Calculations with PBEsol in the unnamed plane-wave code provide the change in volume per atom, maximum gap near the Fermi level and distance to the site's neighbours of the 8 oxygen-doped crystals that contain nitrogen gathered in the table below.

<table>
<tr><th>crystal</th><th>crystal structure</th><th>defect</th><th>change in volume (%)</th><th>max. gap near the Fermi level (eV)</th><th>mean distance to neighbours (Å)</th></tr>
<tr><td>MnCN2</td><td>R-3m</td><td>O-doped, cell of 32 atoms</td><td>-0.243</td><td>0.5</td><td>1.2189</td></tr>
<tr><td>LiGe2N3</td><td>Cmc2_1</td><td>O-doped, cell of 36 atoms</td><td>1.238</td><td>2.5</td><td>1.8759</td></tr>
<tr><td>ScGa5N6</td><td>R3</td><td>O-doped, cell of 24 atoms</td><td>1.803</td><td>1.8</td><td>2.0375</td></tr>
<tr><td>Sc4InN5</td><td>C2/m</td><td>O-doped, cell of 30 atoms</td><td>-0.244</td><td>0.8</td><td>2.2864</td></tr>
<tr><td>Mg3N2</td><td>P6_3/mmc</td><td>O-doped, cell of 70 atoms</td><td>0.770</td><td>1.1</td><td>2.2870</td></tr>
<tr><td>Sc6InN7</td><td>C2/m</td><td>O-doped, cell of 28 atoms</td><td>-0.266</td><td>0.5</td><td>2.2982</td></tr>
<tr><td>Y3ScAl4In4N12</td><td>P3m1</td><td>O-doped, cell of 24 atoms</td><td>-0.281</td><td>1.5</td><td>2.3378</td></tr>
<tr><td>Ca2NCl</td><td>R-3m</td><td>O-doped, cell of 28 atoms</td><td>-1.462</td><td>2.2</td><td>2.4454</td></tr>
</table>

Among these crystals the change in volume per atom is largest for O-doped ScGa5N6, at 1.803 %, and smallest for O-doped Ca2NCl, at -1.462 %. Comparing the distance to the site's neighbours with the change in volume per atom, one finds that a larger distance to the site's neighbours goes with a smaller change in volume per atom in most of the table. Compare O-doped ScGa5N6 and O-doped MnCN2. Although the distance to the site's neighbours of O-doped ScGa5N6 is larger (2.0375 Å against 1.2189 Å), its change in volume per atom (1.803 %) is larger than the -0.243 % of O-doped MnCN2.